Calculated values of the band gap, lattice parameter b and mean nearest-neighbour distance are reported for 7 crystals of space group Pmma. The unnamed code was used throughout, with r2SCAN as the method. Unlike the other columns, the mean atomic mass is determined by the composition alone and was not calculated.

```
crystal	band gap (eV)	b (Å)	mean atomic mass (u)	mean nearest-neighbour distance (Å)
CuAu	0.0	2.883	130.26	2.6518
ZrTiO4	2.2	3.125	33.85	2.0111
Zr2TiSnO8	2.4	3.175	39.75	2.0335
ZrSnO4	2.5	3.229	45.66	2.0767
ZnAu	0.0	3.064	131.18	2.7249
Ni2PtRu3	0.0	3.765	102.61	2.5833
AgAu	0.0	2.851	152.42	2.8511
```

Of all entries, AgAu shows the largest mean nearest-neighbour distance (2.8511 Å) and ZrTiO4 the smallest (2.0111 Å). The sequence obtained by sorting on the mean atomic mass is identical to that obtained by sorting on the mean nearest-neighbour distance.